Calculated formation energy and elastic constant C12 of crystals of space group P4/mmm that contain carbon

For 13 crystals of space group P4/mmm that contain carbon, the table gives the formation energy and elastic constant C12 obtained from SevenNet-l3i5 calculations in SevenNet 0.13.0.

| crystal | formation energy (eV/atom) | C12 (GPa) |
|---|---|---|
| La6ZnAlC2 | −0.2053 | 41.38 |
| Mn6GaAuC2 | −0.1234 | 138.36 |
| Ti2CN | −1.3849 | 159.21 |
| ZrVC2 | −0.3766 | 165.44 |
| HfTiCN | −1.3261 | 169.83 |
| TiTaC2 | −0.8343 | 226.80 |
| HfVCN | −0.8580 | 246.25 |
| HfNbCN | −1.1638 | 249.79 |
| TaVC2 | −0.4940 | 256.80 |
| HfWCN | −0.5603 | 259.80 |
| TaNbC2 | −0.5802 | 276.72 |
| Cr2CN | −0.2130 | 284.74 |
| NbMoCN | −0.3634 | 341.35 |

No clear link between the formation energy and the elastic constant C12 appears among these crystals. At 341.35 GPa, the elastic constant C12 of NbMoCN is the highest in the set. That of La6ZnAlC2, 41.38 GPa, is the lowest.